# Crystals that contain aluminium: volume per atom, density and effective hole mass

The table lists the volume per atom, density and effective hole mass of 7 crystals that contain aluminium, calculated with r2SCAN in VASP.

```
crystal     structure  volume per atom (Å³)  density (g/cm³)  hole mass (mₑ)
LuAl2InO6          R3                10.144            7.199             2.2
Al2GaBiO6          R3                10.180            6.992             1.7
Al3GaIn4N8       P3m1                13.081            5.728             0.4
ScAl2InN4        P4mm                10.367            5.402             0.6
Al3GaSb4           Cc                29.398            4.503             0.2
Al4SbAs3          R3m                24.447            3.858             0.3
Al7As6P            R3                22.500            3.529             0.3
```

The density ranges from 3.529 g/cm³ for Al7As6P to 7.199 g/cm³ for LuAl2InO6. Crystals with a higher density mostly have a larger effective hole mass as well. The tendency does not hold for Al3GaSb4 and Al7As6P. Although Al3GaSb4 has a higher density (4.503 g/cm³ against 3.529 g/cm³), its effective hole mass of 0.2 mₑ is smaller than the 0.3 mₑ of Al7As6P. For the 3 entries that contain indium, the mean density comes to 6.110 g/cm³. The other entries average 4.721 g/cm³.